### Crystals of space group P3m1: mean nearest-neighbour distance and formation energy

The values of mean nearest-neighbour distance and formation energy in this table are calculated, not measured. They come from PET-MAD-S 1.6 runs in UPET 0.3.1 for 9 crystals of space group P3m1. The column of mean atomic mass comes from the formula, not from the calculations.

\begin{tabular}{lrrr}
\hline
crystal & mean nearest-neighbour distance (Å) & formation energy (eV/atom) & mean atomic mass (u) \\
\hline
GaAgTe2 & 2.652 & -0.250 & 108 \\
HfSi4C5 & 1.913 & -0.219 & 35 \\
Pd7Si2Ge2 & 2.462 & -0.419 & 86 \\
HgPbSeS & 2.691 & -0.351 & 130 \\
Au2ICl & 2.532 & 0.039 & 139 \\
AlIn2AsN2 & 2.123 & -0.203 & 60 \\
NbWCN & 2.198 & -0.428 & 76 \\
Si3GeSnC3 & 1.953 & 0.269 & 39 \\
ScTaP2 & 2.547 & -1.191 & 72 \\
\hline
\end{tabular}

A larger mean nearest-neighbour distance usually goes with a higher mean atomic mass here. This is a tendency, not a strict rule. Compare GaAgTe2 with Au2ICl. The mean nearest-neighbour distance of GaAgTe2 is larger, at 2.652 Å versus 2.532 Å. Its mean atomic mass, at 108 u versus 139 u, is lower all the same. One more exception comes from ScTaP2 and Pd7Si2Ge2. Although the mean nearest-neighbour distance of ScTaP2 is larger at 2.547 Å, compared with 2.462 Å for Pd7Si2Ge2, the mean atomic mass of ScTaP2 is lower at 72 u, compared with 86 u for Pd7Si2Ge2. Au2ICl and ScTaP2 are close in mean nearest-neighbour distance: 2.532 Å and 2.547 Å. In mean atomic mass they are far apart: 139 u and 72 u. Of all entries, HgPbSeS shows the largest mean nearest-neighbour distance (2.691 Å). The smallest mean nearest-neighbour distance belongs to HfSi4C5 (1.913 Å).